Films that contain silicon: ionisation energy, surface energy relative to the bulk and H2 and electron affinity

Listed below are 12 films that contain silicon together with their ionisation energy, surface energy relative to the bulk and H2 and electron affinity. The values come from PBE calculations performed in GPAW 26.7.0.

```
crystal         crystal structure              film  ionisation energy (eV)  surface energy against bulk and H2 (J/m²)  electron affinity (eV)
Si2Ge(001)                   C2/m  10.1 Å, H-capped                    4.91                                        0.3                     3.6
SiGe4Sn(11-20)               P3m1   6.2 Å, H-capped                    4.69                                        0.3                     3.5
SiGe3(11-20)                  R3m   8.0 Å, H-capped                    4.55                                        0.3                     3.4
Si3Sn(10-10)                P-3m1   7.0 Å, H-capped                    4.40                                        0.1                     3.8
SiSn(100)                    Pmma   4.3 Å, H-capped                    4.18                                        0.3                     3.9
Si2GeSn(11-20)                R3m   6.2 Å, H-capped                    4.78                                        0.1                     3.4
SiGe5(11-20)                 P3m1   4.0 Å, H-capped                    4.97                                        0.3                     3.1
Si7Ge(010)                   Cmm2   9.5 Å, H-capped                    4.58                                        0.4                     3.8
Si3Ge(100)                   P2/m   6.4 Å, H-capped                    4.85                                        0.2                     3.5
SiC(110)              zinc blende   7.8 Å, H-capped                    5.11                                       -0.1                     3.0
SiGe(11-20)                   R3m  13.9 Å, H-capped                    4.50                                        0.2                     3.7
SiGe2Sn(11-20)                R3m   4.2 Å, H-capped                    5.01                                        0.3                     3.2
```

The electron affinity is largest for SiSn(100) and smallest for SiC(110), with values of 3.9 eV and 3.0 eV respectively. In general, the ionisation energy falls as the electron affinity rises, though not in every case. Si2Ge(001) and SiGe3(11-20) run counter to this tendency. Si2Ge(001) has the larger electron affinity of the two, 3.6 eV against 3.4 eV, but a higher ionisation energy, 4.91 eV against 4.55 eV.